## Computed gap between filled and empty levels and maximum atomic spin moment, point defects in crystals that contain oxygen

For 9 point defects in crystals that contain oxygen, the gap between filled and empty levels and maximum atomic spin moment below were calculated with r2SCAN in the unnamed code.

| crystal | crystal structure | defect | gap between filled and empty levels (eV) | max. spin moment of an atom (μB) |
|---|---|---|---|---|
| BiVO4 | I4_1/a | close pair of Cl dopants, cell of 24 atoms | 0.752 | 1.353 |
| KNa2AsO4 | I-42m | Sn-doped, cell of 32 atoms | 0.000 | 0.200 |
| CsAuO | I4/mmm | 8.33% F | 0.780 | 0.156 |
| Tl2O | – | 25% N, sheet | 0.048 | 0.646 |
| SnO2 | rutile | 12.5% P | 0.000 | 0.560 |
| TiO2 | P6_222 | 16.7% N | 0.710 | 0.615 |
| SiO2 | P3_221 | N-doped, cell of 27 atoms | 1.770 | 0.545 |
| CaNi4O8 | R-3m | N-doped, cell of 26 atoms | 0.000 | 1.633 |
| KNaLi6Pb2O8 | P1 | Pb vacancy (site 1 of 2), cell of 35 atoms | 0.841 | 0.761 |

The maximum atomic spin moment ranges from 0.156 μB for CsAuO with 8.33% F to 1.633 μB for N-doped CaNi4O8. Here the gap between filled and empty levels does not follow the maximum atomic spin moment in any clear pattern.